This section reports the minimum direct gap, mean nearest-neighbour distance, surface energy and electron affinity of 9 films with (001) faces. The values were computed at the r2SCAN level using VASP.

| crystal | crystal structure | film | minimum direct gap (eV) | mean nearest-neighbour distance (Å) | surface energy (J/m²) | electron affinity (eV) |
|---|---|---|---|---|---|---|
| MgO(001) | rock salt | 4.2 Å | 4.011 | 2.098 | 1.10 | 1.5 |
| PbS(001) | rock salt | 8.9 Å | 1.280 | 2.877 | 0.30 | 3.3 |
| BaO2(001) | I4/mmm | 10.1 Å | 2.890 | 1.887 | 0.34 | 1.8 |
| MgTe(001) | rock salt | 9.0 Å | 1.780 | 2.899 | 0.31 | 4.2 |
| GeSnO4(001) | I4_1/a | 10.7 Å | 1.990 | 1.855 | 0.66 | 6.3 |
| CaI2(001) | Pnnm | 11.4 Å | 4.010 | 3.067 | 0.30 | 2.2 |
| SnTe(001) | rock salt | 9.4 Å | 0.454 | 3.071 | 0.25 | 3.8 |
| MgS(001) | rock salt | 12.9 Å | 3.853 | 2.556 | 0.50 | 2.3 |
| InI(001) | Cmcm | 7.0 Å | 2.334 | 3.158 | 0.17 | 3.3 |

The minimum direct gap ranges from 0.454 eV for SnTe(001) to 4.011 eV for MgO(001). A larger electron affinity usually goes together with a smaller minimum direct gap in this table. The tendency does not hold for GeSnO4(001) and PbS(001): GeSnO4(001) has the larger electron affinity, 6.3 eV against 3.3 eV, but a larger minimum direct gap, 1.990 eV against 1.280 eV.